The following table holds calculated values. It gives the density, formation energy and mean nearest-neighbour distance for 13 crystals of space group Cc. The calculations used PBE in CP2K. The formula of each crystal gives its mean atomic mass. No calculation is involved in that value.

```
crystal	density (g/cm³)	formation energy (eV/atom)	mean atomic mass (u)	mean nearest-neighbour distance (Å)
SiO2	2.147	-2.71	20	1.6228
TiSiN2O	2.772	-1.70	24	1.7189
GeO2	3.455	-1.46	35	1.7688
TiGeN2O	3.434	-1.14	33	1.8180
Hf2SiN4	8.911	-1.41	63	1.8776
Ga2CdO4	5.315	-1.49	45	1.9227
Ga2PbO4	6.102	-1.60	59	1.9326
AlGaInN3	5.514	-0.58	42	1.9589
SnO2	3.586	-1.09	50	1.9725
YAlGaN3	4.787	-1.15	38	1.9732
MgZn2O3	4.497	-1.78	34	2.0058
Ga2Se3	4.755	-0.61	75	2.4264
ZnSnAsP	4.811	-0.19	72	2.4708
```

Crystals with a larger mean nearest-neighbour distance mostly have a higher mean atomic mass as well. MgZn2O3 and Hf2SiN4 go against this tendency. The mean nearest-neighbour distance of MgZn2O3 is larger, at 2.0058 Å against 1.8776 Å. Yet its mean atomic mass is lower, at 34 u against 63 u.

Likewise, YAlGaN3 has a larger mean nearest-neighbour distance than Ga2PbO4, with 1.9732 Å against 1.9326 Å. Despite this, the mean atomic mass of YAlGaN3 is lower than that of Ga2PbO4, with 38 u against 59 u. No crystal in the table has a mean nearest-neighbour distance above that of ZnSnAsP, which is 2.4708 Å. None has a mean nearest-neighbour distance below that of SiO2, which is 1.6228 Å. Take SiO2 1.6228 Å, GeO2 1.7688 Å, SnO2 1.9725 Å. These crystals differ in one element only, which moves down its group. The mean nearest-neighbour distance rises every time.